## Density of states near the Fermi level and lattice parameter a across crystals with the wurtzite structure

The 9 crystals with the wurtzite structure in the table below are compared by their density of states near the Fermi level and lattice parameter a. Every entry is a calculated value, obtained with PBE as implemented in CP2K 2026.2.

\begin{tabular}{lrr}
\hline
crystal & DOS within 0.2 eV of the Fermi level (states/eV per atom) & a (Å) \\
\hline
GePb & 0.15 & 4.546 \\
TaN & 0.21 & 3.144 \\
WC & 0.25 & 3.116 \\
NbN & 0.31 & 3.187 \\
PtSi & 0.33 & 3.597 \\
WP & 0.66 & 3.048 \\
MoN & 0.66 & 2.970 \\
WN & 0.69 & 2.909 \\
WAs & 1.01 & 3.013 \\
\hline
\end{tabular}

The lattice parameter a ranges from 2.909 Å for WN to 4.546 Å for GePb. The table points to an inverse tendency: the density of states near the Fermi level mostly declines as the lattice parameter a grows. The trend fails for PtSi against TaN: PtSi leads in lattice parameter a (3.597 Å against 3.144 Å), but its density of states near the Fermi level is higher (0.33 states/eV per atom against 0.21 states/eV per atom). A close match in lattice parameter a does not guarantee a close match in density of states near the Fermi level. MoN and WAs lie at 2.970 Å and 3.013 Å in the one, yet at 0.66 states/eV per atom and 1.01 states/eV per atom in the other. For the 4 members of the table that contain tungsten, the mean lattice parameter a comes to 3.022 Å. The other crystals reach a mean of 3.489 Å. Replacing one element by its heavier neighbours in the same group does not move the lattice parameter a in a single direction: WN 2.909 Å, WP 3.048 Å, WAs 3.013 Å.